A table of 12 films with (11-20) faces that contain oxygen is given below, with the mean nearest-neighbour distance, minimum direct gap and electron affinity of each. These quantities were computed with PBEsol, and the unnamed code was used for the calculations.

```
crystal                 crystal structure                     film  mean nearest-neighbour distance (Å)  minimum direct gap (eV)  electron affinity (eV)
TiO2(11-20)                        P6_222                    6.7 Å                               1.8082                     2.77                   4.113
K2SeBr2O5(11-20)                        –  12 Å, Se at the surface                               1.9584                     2.35                   3.557
TiAlBi2O6(11-20)                      R-3                   11.1 Å                               1.9359                     1.05                   3.658
LaLuY2O6(11-20)                      P3m1                    7.4 Å                               2.1789                     2.90                   1.475
SrBi2O6(11-20)                      P-31m                    5.6 Å                               2.0794                     0.96                   6.156
RbSrCO3F(11-20)                     P-6m2                    7.9 Å                               1.8361                     3.62                   1.690
ScZnInO4(11-20)                       R3m                    5.1 Å                               1.9585                     1.75                   3.660
Rb3Sr3Se2C3O7F3(11-20)                  –   8 Å, Se at the surface                               1.8869                     2.77                   2.252
Sr2ScBiO6(11-20)                      R-3                    5.8 Å                               2.0848                     1.45                   4.131
LiAlO2(11-20)                        R-3m                    8.4 Å                               1.8764                     3.57                   2.296
KClO3(11-20)                          R3m                    8.6 Å                               1.7531                     5.30                   1.145
MgTiO3(11-20)                         R3c                   10.1 Å                               1.8761                     2.90                   4.117
```

- The smallest electron affinity in this set, 1.145 eV, belongs to KClO3(11-20), and the largest electron affinity, 6.156 eV, belongs to SrBi2O6(11-20).
- As a rule, crystals with a larger electron affinity are seen to have a smaller minimum direct gap, although there are exceptions.
- The trend does not hold everywhere. Compared with K2SeBr2O5(11-20), MgTiO3(11-20) has a larger electron affinity (4.117 eV against 3.557 eV), but its minimum direct gap is larger (2.90 eV against 2.35 eV).
- When the mean electron affinity is taken separately, 4.648 eV is obtained for the 3 crystals that contain bismuth and 2.701 eV for the others.